We begin with a table of 19 crystals that contain carbon, giving the bulk modulus, elastic constant C11, mean nearest-neighbour distance and shear modulus of each as calculated with PET-OMat-S in the program UPET.

```
crystal,structure,bulk modulus (GPa),C11 (GPa),mean nearest-neighbour distance (Å),shear modulus (GPa)
Ge2Pb3C,I-4m2,47.2,67.28,2.589,18.26
Y2Sc6CN,Fm-3m,71.2,97.00,2.517,24.66
La4TiAs4C,P-6m2,48.7,77.06,2.510,10.94
GePb2C,P6_3mc,46.0,59.40,2.459,13.89
Si3Ge5Pb3C,P3m1,52.1,86.22,2.432,26.59
Nb2AlC,P6_3/mmc,161.2,279.04,2.365,98.68
Hf3NbC4,R-3m,243.0,469.09,2.297,174.37
TiAlMoC,P-3m1,157.4,294.92,2.279,113.52
Si7Ge2C,R3m,86.5,152.16,2.244,54.59
Hf2WC3,I4/mmm,258.6,479.33,2.228,178.37
Ta2Nb3WC3N3,P31m,314.1,536.70,2.196,155.84
TaC,P-62m,260.3,400.75,2.148,131.11
Ti4WCN4,P3m1,266.0,510.48,2.139,150.35
Si2C,Fd-3m,101.3,193.91,2.050,67.65
Zr3SiC4,P6_3mc,162.4,239.64,2.004,57.79
Ta2Si3C5,R3m,195.9,369.17,1.958,102.04
HfSi3C4,P3m1,178.5,365.06,1.934,61.26
GdB3C3,R3m,141.7,249.39,1.663,23.64
CaCN2,R-3m,66.9,95.47,1.549,22.60
```

The shear modulus is highest for Hf2WC3 (178.37 GPa) and lowest for La4TiAs4C (10.94 GPa). As a general tendency, where the shear modulus is higher, the elastic constant C11 is higher too. This does not hold for every pair. Although the shear modulus of Si7Ge2C (54.59 GPa) is higher than that of GdB3C3 (23.64 GPa), the elastic constant C11 of Si7Ge2C is lower: 152.16 GPa against 249.39 GPa. Averaged over the 3 crystals that contain tungsten, the shear modulus comes to 161.52 GPa, compared with 62.60 GPa for the rest.